## Worked example: surface energy and mean nearest-neighbour distance of films with (11-20) faces that contain zirconium

We start from a table of 17 films with (11-20) faces that contain zirconium. The columns give the surface energy and mean nearest-neighbour distance, which were obtained from PET-OMAD-S calculations run in UPET 0.3.1.

| crystal | crystal structure | film | surface energy (J/m²) | mean nearest-neighbour distance (Å) |
|---|---|---|---|---|
| BaLu2Zr(11-20) | P-6m2 | 6.9 Å | 0.66 | 3.23 |
| Zr(11-20) | hcp | 11.1 Å | 1.79 | 3.05 |
| ZrMoP2(11-20) | P-6m2 | 6.6 Å | 2.19 | 2.43 |
| ZrTi2C(11-20) | P6_3/mmc | 7.6 Å | 2.40 | 2.27 |
| Zr4CN3(11-20) | R-3m | 4.9 Å | 3.15 | 2.21 |
| Zr2CN(11-20) | R-3m | 8.2 Å | 3.15 | 2.19 |
| Zr2Hf2CN3(11-20) | R3m | 4.8 Å | 3.19 | 2.19 |
| ZrNb3C4(11-20) | R-3m | 4.8 Å | 3.47 | 2.17 |
| ZrHf3CN3(11-20) | R3m | 8.1 Å | 3.04 | 2.16 |
| ZrTaC2(11-20) | R-3m | 8.0 Å | 3.55 | 2.16 |
| Zr3HfN4(11-20) | P-6m2 | 6.3 Å | 2.49 | 2.12 |
| ZrWC2(11-20) | P-6m2 | 7.6 Å | 2.68 | 2.12 |
| ZrTiC2(11-20) | R-3m | 9.6 Å | 3.44 | 2.11 |
| ZrNbCN(11-20) | P3m1 | 6.2 Å | 3.00 | 2.10 |
| ZrTaN2(11-20) | P-6m2 | 6.1 Å | 2.55 | 2.08 |
| ZrMoN2(11-20) | P-6m2 | 4.5 Å | 1.84 | 2.03 |
| ZrCu2WO6(11-20) | R-3 | 7.8 Å | 0.98 | 1.86 |

There is no obvious tendency linking mean nearest-neighbour distance and surface energy among these crystals. The 10 crystals that contain carbon have a mean surface energy of 3.11 J/m². For the others, the mean is 1.79 J/m². If we sort by surface energy, ZrTaC2(11-20) comes out on top with 3.55 J/m² and BaLu2Zr(11-20) ends up last with 0.66 J/m².